# Calculated minimum direct gap and ionisation energy for films with (11-20) faces

Calculated quantities: minimum direct gap and ionisation energy. Set: 16 films with (11-20) faces. Method: AM05. Program: SIESTA 5.4.2.

```
crystal	crystal structure	film	minimum direct gap (eV)	ionisation energy (eV)
LiTaO3(11-20)	R-3	5.3 Å	4.07	6.954
AlN(11-20)	wurtzite	9.4 Å	3.14	5.897
MgZnSe2(11-20)	P3m1	6.1 Å	2.69	5.979
AlP(11-20)	wurtzite	3.9 Å	2.35	5.804
ZnTe(11-20)	wurtzite	8.6 Å	2.34	5.289
Cd2SeS(11-20)	R3m	4.2 Å	2.27	5.901
RbLaO2(11-20)	R-3m	5.6 Å	1.97	2.327
ZnHgS2(11-20)	R3m	5.9 Å	1.89	5.605
HgCdTe2(11-20)	P3m1	6.9 Å	1.75	5.193
KYS2(11-20)	R-3m	6.1 Å	1.70	3.914
TiHgN2(11-20)	P3m1	5.1 Å	1.58	4.202
GaIn2Sb3(11-20)	P3m1	4.5 Å	1.42	4.690
Cd3Hg3Te2S4(11-20)	–	7 Å, S at the surface	0.75	5.517
Cd2Si2AsP3(11-20)	–	8 Å, As at the surface	0.68	4.915
Cd2Si2SbP3(11-20)	–	8 Å, Sb at the surface	0.59	4.615
SbAs(11-20)	R3m	6.1 Å	0.50	4.773
```

Ionisation energy ranges from 2.327 eV for RbLaO2(11-20) to 6.954 eV for LiTaO3(11-20). The data show a tendency for a higher ionisation energy to go with a larger minimum direct gap. Cd3Hg3Te2S4(11-20) and RbLaO2(11-20) deviate from this tendency. Cd3Hg3Te2S4(11-20) has the higher ionisation energy of the two (5.517 eV against 2.327 eV), yet its minimum direct gap is smaller than that of RbLaO2(11-20) (0.75 eV against 1.97 eV). Cd2Si2AsP3(11-20) and KYS2(11-20) also run counter to the tendency. Of the two, Cd2Si2AsP3(11-20) has the higher ionisation energy (4.915 eV versus 3.914 eV), while its minimum direct gap is smaller (0.68 eV versus 1.70 eV).